### Crystals of space group P3m1 compared by band gap and effective hole mass

Each of the 7 crystals of space group P3m1 in the table has its band gap and effective hole mass listed, as calculated with MS2 in VASP 6.6.1. These calculations start from structures that had already been relaxed with PBE.

```
crystal    band gap (eV)  hole mass (mₑ)
ScInN2              0.84           0.629
Pb2SeS              1.41           0.360
Al7InN8             1.48           0.812
YAl7N8              2.80           1.126
Al7GaN8             3.55           0.756
Mg4SiGeO8           4.13           3.663
Al7BN8              4.30           0.860
```

No crystal here exceeds the effective hole mass of Mg4SiGeO8, which is 3.663 mₑ, and none falls below that of Pb2SeS, which is 0.360 mₑ. In most pairs, the crystal with the larger band gap also has the larger effective hole mass. Compare Pb2SeS with ScInN2. With 1.41 eV, Pb2SeS has a larger band gap than ScInN2 (0.84 eV), and still its effective hole mass of 0.360 mₑ is smaller than that of ScInN2, which is 0.629 mₑ.